On the maximum atomic spin moment, energy above the bulk and density of states near the Fermi level of sheets that contain arsenic

In the table that follows, 6 sheets that contain arsenic are listed together with their maximum atomic spin moment, energy above the bulk and density of states near the Fermi level, as calculated with PBE+D3(BJ) in VASP.

```
crystal            form  max. spin moment of an atom (μB)  energy above the bulk (J/m²)  DOS within 0.2 eV of the Fermi level (states/eV per atom)
VAsBr          2 layers                             0.657                           0.7                                                      0.815
ZrVAs2Cl2      2 layers                             1.061                           0.5                                                      0.545
V2AsPS6        2 layers                             1.803                           0.4                                                      0.519
Fe2AsI         2 layers                             2.418                           0.7                                                      0.635
Fe2AsCl        2 layers                             2.368                           0.4                                                      0.464
NbVAs2Br2  single layer                             0.771                           0.6                                                      0.703
```

A tendency is seen for the density of states near the Fermi level to decrease as the maximum atomic spin moment increases: crystals with a larger maximum atomic spin moment mostly show a lower density of states near the Fermi level. The tendency does not hold for Fe2AsI and V2AsPS6. Here Fe2AsI has the larger maximum atomic spin moment (2.418 μB, against 1.803 μB for V2AsPS6), but its density of states near the Fermi level, 0.635 states/eV per atom, is higher than the 0.519 states/eV per atom found for V2AsPS6.